### Calculated values of effective hole mass, minimum direct gap and energy above the bulk for sheets that contain tellurium

Calculations with HSE06+D3 in VASP were carried out for 7 sheets that contain tellurium. The resulting effective hole mass, minimum direct gap and energy above the bulk are summarized in the table.

```
crystal	form	hole mass (mₑ)	minimum direct gap (eV)	energy above the bulk (J/m²)
In2TeSe	single layer	0.238	1.927	0.182
YSiTe3	2 layers	0.250	1.758	0.190
InGeTe3	single layer	0.267	1.662	0.208
InSiTe3	2 layers	0.310	1.321	0.211
As2Te2S	single layer	0.356	1.466	0.263
SiBiTe3	2 layers	0.623	1.814	0.206
Bi2Te3	3 layers	4.166	0.904	0.239
```

- The largest effective hole mass in the table is found for Bi2Te3 (4.166 mₑ), and the smallest effective hole mass for In2TeSe (0.238 mₑ).
- Crystals with a larger effective hole mass tend to have a higher energy above the bulk as well.
- The tendency does not hold for SiBiTe3 and InSiTe3. With an effective hole mass of 0.623 mₑ, SiBiTe3 exceeds InSiTe3 (0.310 mₑ), but its energy above the bulk, 0.206 J/m², is lower than that of InSiTe3, 0.211 J/m².